Computed longitudinal speed of sound and transverse speed of sound of crystals that contain germanium

The following table summarizes calculated longitudinal speed of sound and transverse speed of sound for 12 crystals that contain germanium. The calculations employed MACE-MPA-0 as implemented in MACE 0.3.16.

<table>
<tr><th>crystal</th><th>structure</th><th>longitudinal speed of sound (km/s)</th><th>transverse speed of sound (km/s)</th></tr>
<tr><td>GeSnPb3C3</td><td>Pmm2</td><td>3.8</td><td>2.017</td></tr>
<tr><td>NiPt2Ge2</td><td>Amm2</td><td>4.2</td><td>1.968</td></tr>
<tr><td>Al2Ga2GeSb2Te</td><td>C2</td><td>4.2</td><td>2.266</td></tr>
<tr><td>HfWGeC</td><td>R3m</td><td>4.4</td><td>2.218</td></tr>
<tr><td>Co2Ni2SiGe3</td><td>P1</td><td>5.6</td><td>2.983</td></tr>
<tr><td>VCoGe</td><td>P6_3/mmc</td><td>5.6</td><td>2.601</td></tr>
<tr><td>ZnGeSnO4</td><td>Pmma</td><td>5.8</td><td>2.796</td></tr>
<tr><td>HfSi2GeO8</td><td>P1</td><td>7.6</td><td>4.174</td></tr>
<tr><td>Si11Ge</td><td>Pmm2</td><td>7.6</td><td>4.341</td></tr>
<tr><td>Ti2GeSnO8</td><td>Immm</td><td>7.8</td><td>4.341</td></tr>
<tr><td>Si3GeN4O2</td><td>P1</td><td>8.2</td><td>4.989</td></tr>
<tr><td>ZrSi3Ge2N8</td><td>C2/m</td><td>8.9</td><td>5.150</td></tr>
</table>

In general, the transverse speed of sound is higher where the longitudinal speed of sound is higher, although the relation is not strict. One departure from the trend concerns NiPt2Ge2 and GeSnPb3C3: the longitudinal speed of sound of NiPt2Ge2 is higher (4.2 km/s versus 3.8 km/s), yet its transverse speed of sound (1.968 km/s) is lower than that of GeSnPb3C3 (2.017 km/s).